Mean nearest-neighbour distance and band gap of crystals of space group P-4m2

Here we look at 8 crystals of space group P-4m2. Their mean nearest-neighbour distance and band gap were calculated with LDA in GPAW and are given in the table.

| crystal | mean nearest-neighbour distance (Å) | band gap (eV) |
|---|---|---|
| AlInAs2 | 2.4879 | 0.7 |
| GaInN2 | 2.0108 | 0.5 |
| MgZn3O4 | 1.9414 | 1.3 |
| GaBAs2 | 2.1942 | 0.3 |
| Ga2SbP | 2.4472 | 0.2 |
| Si5C3 | 1.9411 | 0.0 |
| AlGa3Sb4 | 2.6216 | 0.4 |
| Hf2SiGeS2 | 2.5821 | 0.0 |

Knowing the mean nearest-neighbour distance of a crystal here tells us little about its band gap. A similar mean nearest-neighbour distance does not mean a similar band gap: MgZn3O4 has 1.9414 Å and Si5C3 has 1.9411 Å, but their band gaps are 1.3 eV and 0.0 eV.